For 12 point defects in crystals that contain sulfur, the table gives the maximum gap near the Fermi level, distance to the site's neighbours and maximum atomic spin moment as r2SCAN calculations in the unnamed code yield them.

```
crystal    crystal structure                             defect  max. gap near the Fermi level (eV)  mean distance to neighbours (Å)  max. spin moment of an atom (μB)
KCSN                    Pbcm          O-doped, cell of 32 atoms                                 1.8                             1.22                               0.2
BeS              zinc blende                            3.7% As                                 2.7                             2.21                               0.2
SnS                     Pnma         Ir-doped, cell of 32 atoms                                 0.5                             2.39                               0.5
SnS2                   Fd-3m                           6.25% Cu                                 0.6                             2.41                               0.3
AgGaS2                 I-42d         As-doped, cell of 32 atoms                                 0.9                             2.48                               0.2
K2MnS2                  Ibam                             25% As                                 1.1                             2.48                               4.1
In2SeS                     –   P-doped, sheet, cell of 36 atoms                                 1.1                             2.50                               0.3
GeS2                   I-42d         Br-doped, cell of 48 atoms                                 1.7                             2.50                               0.1
ZnS              zinc blende         As-doped, cell of 54 atoms                                 1.7                             2.55                               0.4
Cu2ZnSnS4             Pmn2_1         Cl-doped, cell of 32 atoms                                 0.7                             2.60                               0.2
GaInS2                     –  Cd-doped, sheet, cell of 36 atoms                                 1.5                             2.63                               0.1
MgS                rock salt                            3.7% As                                 2.6                             2.66                               0.3
```

At the top of the range in distance to the site's neighbours stands MgS with 3.7% As with 2.66 Å. At the bottom stands O-doped KCSN with 1.22 Å. We find no clear connection between the maximum atomic spin moment and the distance to the site's neighbours among these crystals.